Young's modulus and bulk modulus across crystals that contain gallium

8 crystals that contain gallium listed. Their Young's modulus and bulk modulus were calculated with SevenNet-l3i5, run in SevenNet.

| crystal | structure | Young's modulus (GPa) | bulk modulus (GPa) |
|---|---|---|---|
| Ga4InSb5 | Imm2 | 40.70 | 26.72 |
| GaInAs2 | P3m1 | 63.33 | 49.92 |
| GaInAs2 | P-4m2 | 66.53 | 52.92 |
| MnAlGaFeF10 | Cm | 98.98 | 84.38 |
| Ga4CO4 | Cmc2_1 | 116.15 | 103.86 |
| Ga2InBiO6 | R-3 | 140.69 | 147.74 |
| ScAlGa2O6 | R3 | 221.31 | 191.91 |
| Al10GaInN12 | C2/m | 346.95 | 244.58 |

Every crystal holds the same place whether sorted by Young's modulus or by bulk modulus. Average Young's modulus: 222.41 GPa over the 3 crystals that contain aluminium, 85.48 GPa over all others. Al10GaInN12 has the highest Young's modulus in the table, 346.95 GPa. Ga4InSb5 has the lowest, 40.70 GPa.